### Worked example: density of states near the Fermi level and formation energy of crystals that contain molybdenum

For this exercise we calculated the density of states near the Fermi level and formation energy of 18 crystals that contain molybdenum with PBE, using VASP, and collected the results in the table.

| crystal | structure | DOS within 0.2 eV of the Fermi level (states/eV per atom) | formation energy (eV/atom) |
|---|---|---|---|
| VMoN2 | P6_3/mmc | 0.308 | -0.8126 |
| CoRuMo2Si2 | Pmmm | 0.673 | -0.0213 |
| ZrTi2MoC4 | C2/m | 0.348 | -0.6677 |
| NbNiWMo | F-43m | 1.229 | 0.1029 |
| La2WMoN6 | Pmm2 | 0.084 | -0.9639 |
| Al5Mo3 | P4/mmm | 0.707 | -0.1266 |
| CrMoO6 | Pmm2 | 0.179 | -1.6905 |
| Hf3MoSi4 | Pm | 0.490 | -0.6337 |
| TiCo4Mo | F-43m | 1.776 | -0.1076 |
| MoP | Pnma | 0.527 | -0.5935 |
| TiCo2Mo | Heusler | 0.757 | -0.0863 |
| TiMoC | P3m1 | 0.625 | -0.4969 |
| W2MoN3 | P-6m2 | 0.550 | -0.1816 |
| Mo2GeSn | P3m1 | 0.411 | 0.4419 |
| TiMo3CN3 | P3m1 | 0.585 | -0.5088 |
| W4MoN5 | Cm | 0.541 | -0.1445 |
| Ti2WMoC4 | C2/m | 0.337 | -0.4943 |
| NbMoS3 | P2_1/m | 0.358 | -0.9162 |

- Compare the density of states near the Fermi level with the formation energy: where one is higher, the other is usually higher too.
- TiMoC and Mo2GeSn go against this. The density of states near the Fermi level is higher for TiMoC (0.625 states/eV per atom) than for Mo2GeSn (0.411 states/eV per atom), whereas the formation energy of TiMoC, -0.4969 eV/atom, is lower than that of Mo2GeSn, 0.4419 eV/atom.
- Among the crystals that contain cobalt, 3 in number, the formation energy averages -0.0717 eV/atom. The other crystals average -0.5124 eV/atom.

Calculations of this kind do not tell us whether all of these crystals can be made, and some of them exist only on paper.